Calculations with PBEsol in ABINIT 10.8.3 supply the Drude plasma energy, volume per atom, lattice parameter c and product of resistivity and mean free path of 7 crystals of the WC type, which the following table sets side by side.

| crystal | Drude plasma energy (eV) | volume per atom (Å³) | c (Å) | resistivity × mean free path (×10⁻¹⁶ Ω m²) |
|---|---|---|---|---|
| VN | 1.737 | 8.34 | 2.62 | 49.47 |
| MoC | 4.284 | 10.18 | 2.81 | 16.15 |
| NbN | 1.640 | 10.66 | 2.86 | 57.76 |
| WN | 8.520 | 10.07 | 2.88 | 5.19 |
| LiPd | 6.318 | 13.50 | 4.15 | 10.26 |
| LiPt | 6.855 | 13.47 | 4.22 | 9.70 |
| LiAg | 7.543 | 15.77 | 4.41 | 9.19 |

LiAg has the largest volume per atom in the table, 15.77 Å³, while VN has the smallest, 8.34 Å³. Crystals with a larger volume per atom mostly have a larger lattice parameter c as well. With a volume per atom of 10.18 Å³, MoC outranks WN at 10.07 Å³. Its lattice parameter c, however, comes out smaller: 2.81 Å for MoC against 2.88 Å for WN. Split the table in two: 3 crystals contain lithium and average a volume per atom of 14.25 Å³, and the remaining ones average 9.81 Å³.